### Calculated volume per atom and Young's modulus of crystals of space group Pm-3m

The following table presents calculated values of the volume per atom and Young's modulus for 11 crystals of space group Pm-3m. The calculations were performed in the unnamed code with PBE.

```
crystal	volume per atom (Å³)	Young's modulus (GPa)
Eu3CdO4	16.0	125
Sn4As3P	23.9	88
Hf3NbC4	12.2	463
Zr4C3N	12.8	417
MnPd2Sb	17.2	67
BaEu3O4	17.7	130
Y4BiSb3	30.3	88
Sn	29.5	35
Mn3GaC	11.0	305
Ba3EuO4	20.5	100
Ca3SnO	22.7	107
```

On the whole, the volume per atom is smaller where the Young's modulus is higher. The tendency does not hold for Ca3SnO and MnPd2Sb. The Young's modulus is 107 GPa for Ca3SnO and 67 GPa for MnPd2Sb, but the volume per atom of Ca3SnO, 22.7 Å³, is larger than the 17.2 Å³ of MnPd2Sb. The highest Young's modulus in the table belongs to Hf3NbC4, at 463 GPa, while the lowest is that of Sn, at 35 GPa.